**Formation energy, maximum atomic spin moment and volume per atom of crystals of three elements: calculated values**

The table lists the formation energy, maximum atomic spin moment and volume per atom of 11 crystals of three elements, calculated with PBEsol in VASP 6.6.1. The mean atomic mass is not a calculated result. It follows from the chemical formula.

```
crystal   structure  mean atomic mass (u)  formation energy (eV/atom)  max. spin moment of an atom (μB)  volume per atom (Å³)
Fe3GePb2      P-6m2                 109.1                        0.19                              2.06                  17.3
MnZnTe2         R3m                  93.9                       -0.13                              4.23                  29.2
FeSbSe3         R3c                  82.9                       -0.15                              2.67                  22.1
AlMo4Se8      F-43m                  80.2                       -0.66                              0.17                  20.0
AlRhRu         Pmmm                  77.0                        0.23                              0.42                  16.3
AlCoRh         P3m1                  62.9                       -0.26                              0.95                  12.5
In2FeO4      spinel                  49.9                       -1.39                              3.59                  12.8
BaMnO3         R-3m                  48.1                       -2.36                              2.67                  12.8
Ti4CrN3    P6_3/mmc                  35.7                       -1.40                              2.08                  10.8
TiMnO4         Cmmm                  27.8                       -2.44                              2.68                   9.8
Na2MnF6       Fm-3m                  23.9                       -2.57                              2.70                  12.4
```

AlRhRu has the highest formation energy in the table, 0.23 eV/atom, and Na2MnF6 the lowest, -2.57 eV/atom. Most crystals with a higher mean atomic mass also show a higher formation energy. The tendency does not hold for MnZnTe2 and AlRhRu. Although MnZnTe2 has the higher mean atomic mass, 93.9 u against 77.0 u, its formation energy of -0.13 eV/atom is lower than the 0.23 eV/atom of AlRhRu. Averaged over the 3 crystals that contain oxygen, the formation energy is -2.06 eV/atom. Over the remaining crystals it is -0.59 eV/atom.